The table lists band gap, formation energy and lattice parameter c for 8 crystals of space group I-42d that contain sulfur. We compute all values with BEEF-vdW in VASP 6.6.1.

| crystal | band gap (eV) | formation energy (eV/atom) | c (Å) |
|---|---|---|---|
| LiGaS2 | 3.0 | −1.1218 | 10.467 |
| AgGaS2 | 1.1 | −0.5696 | 10.541 |
| GaCuS2 | 0.7 | −0.6363 | 10.671 |
| GaAuS2 | 0.0 | −0.3940 | 10.731 |
| ScCuS2 | 1.2 | −1.2347 | 11.459 |
| InAgS2 | 0.5 | −0.4841 | 11.488 |
| CuBiS2 | 0.4 | −0.2455 | 11.657 |
| TlAgS2 | 0.0 | −0.1669 | 11.951 |

The table shows the band gap mostly running against the formation energy: higher formation energy, smaller band gap. Compare LiGaS2 with ScCuS2: the formation energy of LiGaS2 is higher (−1.1218 eV/atom against −1.2347 eV/atom), and still its band gap is larger, at 3.0 eV against 1.2 eV. Among these crystals, TlAgS2 shows the highest formation energy (−0.1669 eV/atom), while ScCuS2 shows the lowest (−1.2347 eV/atom).